### Calculated net spin moment per atom and density of states near the Fermi level of crystals that contain aluminium

This table gives net spin moment per atom and density of states near the Fermi level for 10 crystals that contain aluminium. None of these values are measured. They come from PBEsol calculations carried out in VASP 6.6.1. The mean atomic mass in the table is not a result of the calculations. It follows directly from the formula. These results do not establish that every crystal listed can be made. Some exist only as computed structures.

```
crystal	structure	mean atomic mass (u)	net moment per atom (μB)	DOS within 0.2 eV of the Fermi level (states/eV per atom)
Er3AlN	Pm-3m	109	1.589	2.51
AlGaFe3	R-3m	53	1.057	0.72
Mn6ZnAlC2	P4/mmm	45	0.943	0.81
AlFe	P2_13	41	0.722	1.02
AlCoNiRh	I-4m2	62	0.515	1.03
AlCoCu4Ag2	Pmm2	69	0.192	0.71
Al2CoPt	P4/mmm	77	0.182	0.37
TiAlCoRh	Pmmm	59	0.147	0.68
AlCo4Ge3	R3	60	0.122	0.72
Al5Co4Ni	P4/m	43	0.000	0.61
```

The net spin moment per atom ranges from 0.000 μB for Al5Co4Ni to 1.589 μB for Er3AlN. Crystals with a larger net spin moment per atom mostly have a higher density of states near the Fermi level as well, though this is a tendency and not a strict rule. AlGaFe3 and AlCoNiRh go against this trend. AlGaFe3 has the larger net spin moment per atom of the two (1.057 μB against 0.515 μB), yet its density of states near the Fermi level (0.72 states/eV per atom) is lower than that of AlCoNiRh (1.03 states/eV per atom). Al2CoPt is a further exception. Its net spin moment per atom is larger than that of AlCo4Ge3 (0.182 μB against 0.122 μB), yet its density of states near the Fermi level is lower than that of AlCo4Ge3 (0.37 states/eV per atom against 0.72 states/eV per atom). Averaged over the 6 crystals that contain cobalt, the net spin moment per atom is 0.193 μB. For the remaining crystals the mean is 1.078 μB.